Crystals of space group I-4 that contain sulfur: band gap, density and lattice parameter a

The table lists the band gap, density and lattice parameter a of 7 crystals of space group I-4 that contain sulfur, calculated with optB88-vdW in VASP.

```
crystal	band gap (eV)	density (g/cm³)	a (Å)
Na2BeSnS4	2.2	2.79	6.328
Li2BeSnS4	2.4	2.82	5.562
Al4SeC2S	1.6	3.14	5.128
BeAg2SnS4	0.8	4.56	5.748
Ga4SeC2S	1.5	5.10	5.201
In4SeC2S	0.3	5.63	5.686
BeAu2SnS4	0.0	6.33	5.671
```

No clear link between lattice parameter a and density appears in these data.